**Point defects in crystals that contain carbon: distance to the site's neighbours and change in volume per atom**

For each of 16 point defects in crystals that contain carbon, the file records the distance to the site's neighbours and change in volume per atom as calculated with PET-OMat-S using UPET 0.3.1.

| crystal | crystal structure | defect | mean distance to neighbours (Å) | change in volume (%) |
|---|---|---|---|---|
| Ta3AlC2 | P6_3/mmc | 16.7% Fe | 2.97 | −0.518 |
| Ta3NbC3 | R3m | 16.7% Sn | 2.70 | 6.629 |
| Ge7C | Cm | 7.14% Al | 2.51 | 0.195 |
| HfTi4CN4 | R3m | 8.33% Se | 2.47 | 5.382 |
| Hf2SnC | P6_3/mmc | S-doped, cell of 32 atoms | 2.45 | 1.897 |
| Si6GeC5 | P31m | 16.7% Bi | 2.42 | 11.354 |
| ZrHf7C8 | C2/m | 12.5% N | 2.33 | −0.822 |
| Ta4CN2 | I4/mmm | 10% O | 2.28 | 0.332 |
| HfTi3CN | Amm2 | Zr-doped, cell of 24 atoms | 2.26 | 0.316 |
| Ti2CO | R-3m | 7.14% Hf | 2.21 | 1.800 |
| TiSi5C6 | P3m1 | 16.7% B | 2.16 | 2.145 |
| SiC | zinc blende | Cd-doped, cell of 54 atoms | 2.16 | 1.993 |
| VCr3C4 | Pmmm | Mn-doped, cell of 32 atoms | 2.05 | 0.208 |
| Ge5C3 | Cm | 11.1% As | 2.05 | 6.160 |
| TiSi2C3 | P6_3mc | 5.56% N | 1.95 | −0.680 |
| C | diamond | N-doped, cell of 54 atoms | 1.56 | −0.206 |

Of the crystals listed, ZrHf7C8 with 12.5% N has the smallest change in volume per atom (−0.822 %) and Si6GeC5 with 16.7% Bi the largest (11.354 %). There is no discernible trend connecting distance to the site's neighbours with change in volume per atom in this set.